### Elastic constant C44, effective electron mass and minimum optical phonon frequency of crystals of space group P-62m

In this section we compare 7 crystals of space group P-62m. With PBEsol in the unnamed plane-wave code, we calculate their elastic constant C44, effective electron mass and minimum optical phonon frequency, which the table lists.

```json
[
  {"crystal": "ThCs2F6", "C44 (GPa)": 13, "electron mass (mₑ)": 0.983, "min. optical phonon at Γ (cm⁻¹)": 38.0},
  {"crystal": "BaCl2", "C44 (GPa)": 17, "electron mass (mₑ)": 0.594, "min. optical phonon at Γ (cm⁻¹)": 42.1},
  {"crystal": "Cd6SeS5", "C44 (GPa)": 7, "electron mass (mₑ)": 0.095, "min. optical phonon at Γ (cm⁻¹)": 55.0},
  {"crystal": "BaLiP", "C44 (GPa)": 31, "electron mass (mₑ)": 0.363, "min. optical phonon at Γ (cm⁻¹)": 74.2},
  {"crystal": "SrLiP", "C44 (GPa)": 43, "electron mass (mₑ)": 0.343, "min. optical phonon at Γ (cm⁻¹)": 99.0},
  {"crystal": "Ca6SeS5", "C44 (GPa)": 37, "electron mass (mₑ)": 0.486, "min. optical phonon at Γ (cm⁻¹)": 123.4},
  {"crystal": "CaLiP", "C44 (GPa)": 52, "electron mass (mₑ)": 0.351, "min. optical phonon at Γ (cm⁻¹)": 149.9}
]
```

As a rule, the table shows a higher elastic constant C44 for crystals whose minimum optical phonon frequency is higher. Cd6SeS5 does not follow this trend. Its minimum optical phonon frequency is higher than that of ThCs2F6 (55.0 cm⁻¹ against 38.0 cm⁻¹), but its elastic constant C44 is lower (7 GPa against 13 GPa).